This table holds lattice parameter b, band gap and lattice parameter c of 7 crystals of space group Pnma that contain iodine. Each value is an r2SCAN+D3(BJ) result from VASP.

| crystal | b (Å) | band gap (eV) | c (Å) |
|---|---|---|---|
| BaI2 | 5.2930 | 3.7 | 10.709 |
| BiIO | 4.0313 | 2.4 | 10.045 |
| BiSI | 4.1727 | 2.1 | 10.395 |
| SbSI | 4.0806 | 1.9 | 10.246 |
| BiSeI | 4.2299 | 1.8 | 10.691 |
| SbSeI | 4.1394 | 1.6 | 10.513 |
| AsSI | 3.8588 | 1.6 | 10.032 |

10.709 Å for BaI2 is the largest lattice parameter c listed. The smallest is 10.032 Å, for AsSI. Sorting by lattice parameter c brings out a trend. A larger lattice parameter c generally means a larger lattice parameter b.

The tendency does not always hold. For SbSeI, the lattice parameter c is larger than for BiSI (10.513 Å against 10.395 Å), and still its lattice parameter b is smaller (4.1394 Å against 4.1727 Å). Of the crystals listed, 3 contain sulfur. For them the lattice parameter c averages 10.224 Å. The remaining crystals average 10.489 Å.